Results for crystals of three elements: volume per atom and formation energy

This table holds calculated volume per atom and formation energy for 13 crystals of three elements. The calculations were done in MACE at the MACE-MPA-0 level.

```
crystal    structure  volume per atom (Å³)  formation energy (eV/atom)
AuRhPb4         I422                24.668                      -0.046
Fe2Co3Pt3       Fmmm                13.291                      -0.134
Al2CoNi         P3m1                12.946                      -0.141
Ta3Al3C5          Cm                11.473                      -0.171
CoNi3Ge4          R3                12.754                      -0.199
TaNbSe5         I4mm                40.505                      -0.274
NiPtGe          Pmmn                14.203                      -0.283
CsNa2Bi      Heusler                35.420                      -0.340
Ti2MnFe       P4/mmm                13.017                      -0.361
Hf2Ta3N5        Amm2                11.212                      -1.203
Zr3HfS8        P-4m2                20.925                      -1.305
TaIrO4        P2_1/c                10.606                      -1.846
ErTaO4         I-4m2                14.820                      -3.421
```

For this set of crystals, the formation energy and the volume per atom appear to vary independently of each other. The volume per atom ranges from 10.606 Å³ for TaIrO4 to 40.505 Å³ for TaNbSe5.